Calculations with PBE in SIESTA supply the mean nearest-neighbour distance and formation energy of 10 crystals of three elements, and the table collects the results.

| crystal | mean nearest-neighbour distance (Å) | formation energy (eV/atom) |
|---|---|---|
| ZrTiO4 (Pmc2_1) | 1.912 | −3.184 |
| Mg3CdF8 (Cmcm) | 2.049 | −3.265 |
| HfTaN2 (R3m) | 2.065 | −1.277 |
| CuSnO3 (R-3) | 2.080 | −0.975 |
| Zr2VN3 (I4/mmm) | 2.173 | −1.668 |
| SrSnO3 (Imma) | 2.187 | −2.294 |
| LiCuS (P6_3/mmc) | 2.453 | −0.686 |
| ZrNbSi4 (F222) | 2.612 | −0.558 |
| MgZn2Au (Heusler) | 2.758 | −0.222 |
| LuMgZn2 (Heusler) | 2.895 | −0.361 |

The two ends of the table in mean nearest-neighbour distance are LuMgZn2, with 2.895 Å, and ZrTiO4, with 1.912 Å, the former having the largest mean nearest-neighbour distance and the latter the smallest mean nearest-neighbour distance. The table suggests that the mean nearest-neighbour distance follows the formation energy in the same direction, so that a higher formation energy generally goes along with a larger mean nearest-neighbour distance. Compare HfTaN2 with SrSnO3: HfTaN2 has the higher formation energy, −1.277 eV/atom against −2.294 eV/atom, while its mean nearest-neighbour distance of 2.065 Å is smaller than the 2.187 Å of SrSnO3.